The table below lists the net spin moments per atom of 15 crystals that contain titanium, as calculated with r2SCAN in the unnamed plane-wave code. The geometries were not relaxed in the present calculations. They had been relaxed earlier with PBEsol. The mean atomic mass listed in the table is not a result of the calculations but follows directly from the chemical formula.

| crystal | mean atomic mass (u) | net moment per atom (μB) |
|---|---|---|
| TiVO4 (I-4m2) | 27.1 | 0.167 |
| HfTi3CrN5 (I4mm) | 44.4 | 0.246 |
| TiNiBi2S6 (R3) | 71.7 | 0.200 |
| Hf2TiSe6 (Immm) | 97.6 | 0.093 |
| TiNbGe2O8 (C222) | 34.5 | 0.083 |
| Ca2TiMn2O8 (C2/m) | 28.1 | 0.462 |
| TiMo3C2N2 (P3m1) | 48.5 | 0.102 |
| TiVO4 (Pc) | 27.1 | 0.167 |
| HfTiV2O8 (Cm) | 38.0 | 0.167 |
| HfTiTa2O8 (C222) | 59.7 | 0.105 |
| HfTi2TaO8 (Cmm2) | 48.6 | 0.083 |
| CaTiAsBr (Pmm2) | 60.7 | 0.496 |
| HfTi2VO8 (P2) | 37.8 | 0.083 |
| HfTi2NbO8 (Cmm2) | 41.3 | 0.083 |
| HfTiNb2O8 (C222) | 45.0 | 0.096 |

A distinction can be drawn between the 8 crystals that contain hafnium, with a mean net spin moment per atom of 0.119 μB, and the rest, with 0.240 μB. The values of net spin moment per atom and mean atomic mass do not appear to be related in any systematic way here.